The table below lists density, band gap and mean nearest-neighbour distance for 10 crystals that contain caesium, all calculated with PBE in VASP 6.6.1.

\begin{tabular}{lrrrr}
\hline
crystal & structure & density (g/cm³) & band gap (eV) & mean nearest-neighbour distance (Å) \\
\hline
CsNaNbSe2 & P3m1 & 4.5 & 0.000 & 2.88 \\
CsHfCuN2 & P-4m2 & 6.7 & 0.276 & 2.33 \\
CsTlIBr2 & P4/mmm & 4.8 & 0.000 & 3.24 \\
Cs2LaTa2O8 & P4/mmm & 6.3 & 0.000 & 2.31 \\
Cs6IClO2 & P-6m2 & 4.0 & 1.627 & 3.09 \\
CsSbF6 & R-3 & 3.8 & 4.968 & 2.08 \\
CsTlBr3 & cubic perovskite & 4.7 & 0.000 & 3.18 \\
CsAlH4 & Pnma & 2.2 & 5.064 & 1.88 \\
CsSnPbCl5 & Fmmm & 4.0 & 3.149 & 2.85 \\
Cs2IF & P4/mbm & 4.0 & 3.115 & 3.19 \\
\hline
\end{tabular}

In most cases the crystal with the larger band gap has the lower density. CsHfCuN2 and CsNaNbSe2 don't fit this. The band gap of CsHfCuN2 is larger (0.276 eV vs. 0.000 eV), but its density of 6.7 g/cm³ is higher than the 4.5 g/cm³ of CsNaNbSe2. The density of CsHfCuN2 is highest in the table at 6.7 g/cm³, while that of CsAlH4 is lowest at 2.2 g/cm³.

Usually the band gaps from PBE fall below the measured ones. The PBE volumes are usually a bit larger than measured ones, which means the densities are a bit too low. These results don't settle whether each crystal can be made. Some of them exist only on paper.